For 11 films that contain germanium, the surface energy and mean nearest-neighbour distance were calculated with PET-OMAD-S in UPET, and the results are collected in the table.

| crystal | crystal structure | film | surface energy (J/m²) | mean nearest-neighbour distance (Å) |
|---|---|---|---|---|
| MoGe2(110) | I4/mmm | 11.8 Å | 1.6 | 2.6103 |
| Cu2GeSe3(100) | Imm2 | 8.0 Å | 0.3 | 2.3467 |
| WGe2(101) | I4/mmm | 9.3 Å | 1.7 | 2.6380 |
| TaWSi2Ge2(100) | C2/m | 8.2 Å | 1.8 | 2.6006 |
| CdGeN2(11-20) | P3m1 | 9.9 Å | 0.6 | 1.9078 |
| GeSn2Pb3(11-20) | P3m1 | 7.1 Å | 0.4 | 2.8826 |
| SiGeO4(001) | P2/c | 7.0 Å | 1.7 | 1.7094 |
| TiGe2(010) | Fddd | 8.7 Å | 1.6 | 2.5827 |
| PtGe(100) | Pnma | 8.6 Å | 1.5 | 2.4697 |
| Ba2Ni5Ge4(100) | C2/m | 5.4 Å | 1.0 | 2.4608 |
| MgGeSb2(11-20) | P3m1 | 8.9 Å | 0.3 | 2.6420 |

The mean nearest-neighbour distance ranges from 1.7094 Å for SiGeO4(001) to 2.8826 Å for GeSn2Pb3(11-20). Knowing the surface energy of a crystal in this table says little about its mean nearest-neighbour distance.